Crystals of four elements: calculated effective hole mass and formation energy

For 12 crystals of four elements, the effective hole mass and formation energy were calculated with r2SCAN in GPAW. The values are collected in the following table.

```
crystal       structure  hole mass (mₑ)  formation energy (eV/atom)
AlGa5SbAs5           P2           0.156                     -0.4351
AlGaSbAs           P3m1           0.172                     -0.3272
Mg3Hg3Te5Se        P3m1           0.230                     -0.6689
Mg2Cd3Hg3Se8       P222           0.232                     -0.7490
Mg3Cd3Te5Se        P3m1           0.370                     -0.8425
YScAlN3            C2/m           0.426                     -1.6668
Cd2PbTe2Se           Cm           0.531                     -0.5377
MgZn4CdO6            Cm           0.630                     -1.7227
YAgTeS             Pmm2           0.649                     -1.2590
Y3AgAs2Te2        P-4m2           0.948                     -1.1176
KYSn2O6            Amm2           1.639                     -2.3099
LaAl2BiO6         P-3m1           1.980                     -2.6599
```

Crystals with a larger effective hole mass tend to have a lower formation energy. The comparison of Cd2PbTe2Se with Mg2Cd3Hg3Se8 departs from the trend: the effective hole mass is 0.531 mₑ for Cd2PbTe2Se and 0.232 mₑ for Mg2Cd3Hg3Se8, but the formation energy is -0.5377 eV/atom and -0.7490 eV/atom, so Cd2PbTe2Se has the higher value. Y3AgAs2Te2 and YScAlN3 form a further exception: the larger effective hole mass belongs to Y3AgAs2Te2 (0.948 mₑ compared with 0.426 mₑ), yet its formation energy is higher (-1.1176 eV/atom compared with -1.6668 eV/atom). A mean effective hole mass of 1.416 mₑ is found for the 3 crystals that contain oxygen, compared with 0.413 mₑ for the rest.